**Copper vacancies: defect formation energy, maximum shift of a host atom and outward shift of the neighbours**

The table lists the defect formation energy, maximum shift of a host atom and outward shift of the neighbours of 6 copper vacancies. All values were calculated with r2SCAN+D3(BJ) in the unnamed code.

<table>
<tr><th>crystal</th><th>crystal structure</th><th>defect</th><th>defect formation energy (eV)</th><th>max. shift of a host atom (Å)</th><th>mean outward shift of neighbours (Å)</th></tr>
<tr><td>LaCu7O12</td><td>Im-3</td><td>Cu vacancy (6-fold site), cell of 39 atoms</td><td>4.085</td><td>0.18</td><td>0.1</td></tr>
<tr><td>CuTe</td><td>Pmmn</td><td>Cu vacancy, cell of 31 atoms</td><td>0.241</td><td>0.20</td><td>−0.1</td></tr>
<tr><td>ThCu2Si2</td><td>I4/mmm</td><td>Cu vacancy, cell of 24 atoms</td><td>1.048</td><td>0.06</td><td>−0.1</td></tr>
<tr><td>In4CuAg</td><td>I422</td><td>Cu vacancy, cell of 23 atoms</td><td>0.288</td><td>0.13</td><td>0.0</td></tr>
<tr><td>Ga4InCu3O8</td><td>Pmm2</td><td>Cu vacancy (site 1 of 3), cell of 31 atoms</td><td>1.239</td><td>0.07</td><td>0.1</td></tr>
<tr><td>Cu2O</td><td>Pn-3m</td><td>Cu vacancy, cell of 23 atoms</td><td>−0.014</td><td>0.18</td><td>−0.2</td></tr>
</table>

The table shows a tendency. A larger outward shift of the neighbours usually comes with a higher defect formation energy. An exception appears with the Cu vacancy in In4CuAg and the Cu vacancy in ThCu2Si2. With 0.0 Å, the Cu vacancy in In4CuAg has the larger outward shift of the neighbours, while the Cu vacancy in ThCu2Si2 has −0.1 Å. The defect formation energy of the Cu vacancy in In4CuAg, 0.288 eV, is lower than the 1.048 eV of the Cu vacancy in ThCu2Si2.